## Elastic constant C44, Poisson's ratio, Young's modulus and density of crystals of space group Fm-3m that contain lead

Below are elastic constant C44, Poisson's ratio, Young's modulus and density of 7 crystals of space group Fm-3m that contain lead. All values were calculated with PET-MAD-S 1.6 in UPET 0.3.1.

```
crystal     C44 (GPa)  Poisson's ratio  Young's modulus (GPa)  density (g/cm³)
Cs2CdPbF6          14           0.3157                  57.02             5.80
Cs2CdPbH6          27           0.2355                  47.61             5.64
Li3Pb              33           0.2494                  40.42             5.13
Cs2CdPbI6           6           0.3156                  19.97             4.82
Cs2CdPbBr6          7           0.3105                  27.17             4.69
Cs2CdPbCl6          8           0.3199                  31.16             4.07
Cs2SnPbCl6          5           0.3244                  25.42             3.76
```

Elastic constant C44 spans from 5 GPa for Cs2SnPbCl6 to 33 GPa for Li3Pb. On the whole, elastic constant C44 follows Young's modulus: the higher the Young's modulus, the higher the elastic constant C44, with exceptions. Compare Cs2CdPbF6 and Li3Pb. Cs2CdPbF6 has a higher Young's modulus (57.02 GPa vs 40.42 GPa), but its elastic constant C44 is lower: 14 GPa vs 33 GPa.